Calculated minimum direct gaps of crystals of space group R-3m that contain fluorine

Calculations with GLLB-SC in GPAW were carried out for 10 crystals of space group R-3m that contain fluorine. The table gives the resulting minimum direct gaps. The structures used here are those obtained from a relaxation with PBEsol. The mean atomic mass listed in the table is not a calculated result. It follows directly from the chemical formula.

| crystal | minimum direct gap (eV) | mean atomic mass (u) |
|---|---|---|
| NaHF2 | 13.263 | 15.50 |
| SrCaF4 | 12.965 | 33.95 |
| BaCaF4 | 12.403 | 42.23 |
| TlPF6 | 9.769 | 43.67 |
| BaZnCl2F2 | 7.041 | 51.93 |
| BaCdCl2F2 | 6.844 | 59.77 |
| BaHgF4 | 5.143 | 68.99 |
| ZnPtF6 | 4.434 | 46.81 |
| CdPtF6 | 4.343 | 52.68 |
| HgPtF6 | 3.690 | 63.71 |

In most cases, a crystal with a higher mean atomic mass has a smaller minimum direct gap. BaCdCl2F2 and ZnPtF6 run against this tendency. BaCdCl2F2 has the higher mean atomic mass of the two (59.77 u against 46.81 u), yet its minimum direct gap is larger (6.844 eV against 4.434 eV).

The 3 crystals that contain platinum have a mean minimum direct gap of 4.156 eV, the remaining ones a mean of 9.633 eV. Of the crystals in the table, NaHF2 has the largest minimum direct gap (13.263 eV) and HgPtF6 the smallest (3.690 eV).